Reading a table of degree of spin polarisation near the Fermi level and volume per atom for crystals of space group P-62m that contain oxygen

We calculated the degree of spin polarisation near the Fermi level and volume per atom of 6 crystals of space group P-62m that contain oxygen with PBEsol, running the calculations in VASP 6.6.1. The table gathers the results.

```
crystal  degree of spin polarisation (%)  volume per atom (Å³)
Sc3TiO6                            52.64                13.921
Y3TiO6                             69.58                16.797
La3TiO6                            74.54                19.801
Y3CoO6                             88.91                16.477
Y3CrO6                             98.82                16.610
Y3MnO6                            100.00                16.614
```

Plotting degree of spin polarisation near the Fermi level against volume per atom for these crystals would give no clear trend. For Y3TiO6, the volume per atom is 16.797 Å³ and the degree of spin polarisation near the Fermi level is 69.58 %. For Y3CrO6, the volume per atom is 16.610 Å³, close to that of Y3TiO6, but the degree of spin polarisation near the Fermi level is 98.82 %.